The table below lists 6 films with (001) faces that contain silver with their surface energy, work function and density of states near the Fermi level, all of them calculated with r2SCAN in the unnamed code.

```
crystal       crystal structure    film  surface energy (J/m²)  work function (eV)  DOS within 0.2 eV of the Fermi level (states/eV per atom)
Al5Ag(001)                 P2/m   6.9 Å                   0.89                4.10                                                        0.5
Ag(001)                     fcc  10.3 Å                   0.99                4.14                                                        0.2
Zr2Ag(001)               I4/mmm  17.9 Å                   2.46                3.73                                                        1.0
Cu2AgSn(001)               Cmcm   4.4 Å                   0.90                4.44                                                        0.5
CuAgSn(001)              I4/mmm  19.2 Å                   0.52                4.43                                                        0.3
ZrAg(001)                P4/nmm  19.6 Å                   2.49                3.98                                                        0.9
```

If you run down the column, Zr2Ag(001) has the highest density of states near the Fermi level at 1.0 states/eV per atom, and Ag(001) has the lowest at 0.2 states/eV per atom. On the whole, the larger the work function, the lower the density of states near the Fermi level, as a rule rather than without fail. Compare Cu2AgSn(001) with Ag(001). The work function is larger for Cu2AgSn(001) (4.44 eV against 4.14 eV), but the density of states near the Fermi level of Cu2AgSn(001) is higher (0.5 states/eV per atom against 0.2 states/eV per atom).